The calculations used revPBE+D3(BJ) in CP2K 2026.2 and cover 14 crystals that contain gallium. For each, the table gives the band gap, formation energy and volume per atom.

| crystal | band gap (eV) | formation energy (eV/atom) | volume per atom (Å³) |
|---|---|---|---|
| GaB6Sb2As5 (R3m) | 0.000 | 0.1762 | 15.74 |
| GaIn2Sb2As (Cm) | 0.000 | −0.0797 | 30.37 |
| GaIn6Sb2As5 (R3m) | 0.000 | −0.0813 | 29.32 |
| Ga4InSb5 (I-4m2) | 0.000 | −0.0610 | 29.72 |
| Ga4InAs5 (I-4m2) | 0.248 | −0.2449 | 23.67 |
| LiGaSe2 (Ima2) | 0.464 | −0.8537 | 22.14 |
| GaIn3P4 (Amm2) | 0.658 | −0.2181 | 23.99 |
| GaCuS2 (I-42d) | 0.942 | −0.7145 | 18.22 |
| GaInP2 (Cm) | 1.056 | −0.2852 | 22.55 |
| Ga2AsP (Cm) | 1.069 | −0.3366 | 21.25 |
| AlGa2InS6 (R3) | 1.151 | −0.8663 | 18.49 |
| AlGa3In2P6 (Cm) | 1.382 | −0.3433 | 21.63 |
| Ga4InP5 (I-4m2) | 1.508 | −0.3510 | 20.92 |
| GaAlP2 (Cm) | 1.695 | −0.5009 | 19.86 |

There is a tendency for the band gap to be smaller where the formation energy is higher. The tendency does not hold for Ga2AsP and LiGaSe2. Although Ga2AsP has a higher formation energy, −0.3366 eV/atom compared with −0.8537 eV/atom, its band gap of 1.069 eV is larger than the 0.464 eV of LiGaSe2. LiGaSe2 and AlGa2InS6 match closely in formation energy (−0.8537 eV/atom, −0.8663 eV/atom) but not in band gap (0.464 eV, 1.151 eV). A mean formation energy of −0.0114 eV/atom is found for the 4 crystals that contain antimony, while the other crystals average −0.4714 eV/atom. The formation energy is highest for GaB6Sb2As5 and lowest for AlGa2InS6.